This table lists the density, mean nearest-neighbour distance, formation energy and density of states near the Fermi level of 6 crystals of space group I4/mcm that contain germanium, calculated with PBEsol in the unnamed code.

| crystal | density (g/cm³) | mean nearest-neighbour distance (Å) | formation energy (eV/atom) | DOS within 0.2 eV of the Fermi level (states/eV per atom) |
|---|---|---|---|---|
| Th2Ge | 11.1 | 3.077 | -0.60 | 0.7 |
| CoGe2 | 8.3 | 2.480 | -0.22 | 0.4 |
| Mg2Ge | 3.3 | 2.838 | -0.12 | 0.4 |
| Ga2Ge | 6.2 | 2.653 | 0.12 | 0.4 |
| Hf2Ge | 12.7 | 2.743 | -0.72 | 0.4 |
| Al2Ge | 3.9 | 2.712 | 0.09 | 0.4 |

Crystals with a higher density tend to have a lower formation energy, although the relation is not strict. Ga2Ge and Mg2Ge run against the tendency: with a density of 6.2 g/cm³ against 3.3 g/cm³, Ga2Ge has the higher density, whereas its formation energy, 0.12 eV/atom against -0.12 eV/atom, is higher. Values of the formation energy lie between -0.72 eV/atom, for Hf2Ge, and 0.12 eV/atom, for Ga2Ge.